Calculations with PBEsol in VASP give the formation energy, band gap and volume per atom listed below for 8 crystals that contain oxygen. The mean atomic mass is not a result of the calculations, but follows directly from the formula.

| crystal | structure | mean atomic mass (u) | formation energy (eV/atom) | band gap (eV) | volume per atom (Å³) |
|---|---|---|---|---|---|
| Li2MgC2O6 | R-3 | 14.4 | -2.04 | 4.46 | 9.09 |
| TiVO4 | P2_1 | 27.1 | -2.77 | 0.00 | 10.97 |
| ScGaGeO | R-3m | 50.8 | -1.30 | 0.00 | 16.21 |
| Ba2Ca2ZnPd3O8 | P4/mmm | 54.2 | -1.73 | 0.00 | 15.37 |
| AlBiO3 | Imma | 56.8 | -2.20 | 1.43 | 10.75 |
| ZnSn5O6 | P-3m1 | 62.9 | -0.94 | 0.00 | 14.70 |
| HfTi2Pb3O9 | Pm | 69.3 | -2.49 | 1.99 | 12.99 |
| ZrSn2Pb3O9 | Amm2 | 72.9 | -1.86 | 2.45 | 14.04 |

As a general tendency, the formation energy is higher where the volume per atom is larger. An exception is found in TiVO4 and Li2MgC2O6: although the volume per atom of TiVO4 is larger (10.97 Å³ against 9.09 Å³), its formation energy is lower than that of Li2MgC2O6 (-2.77 eV/atom against -2.04 eV/atom). Of all crystals listed, ScGaGeO has the largest volume per atom (16.21 Å³), while Li2MgC2O6 has the smallest (9.09 Å³).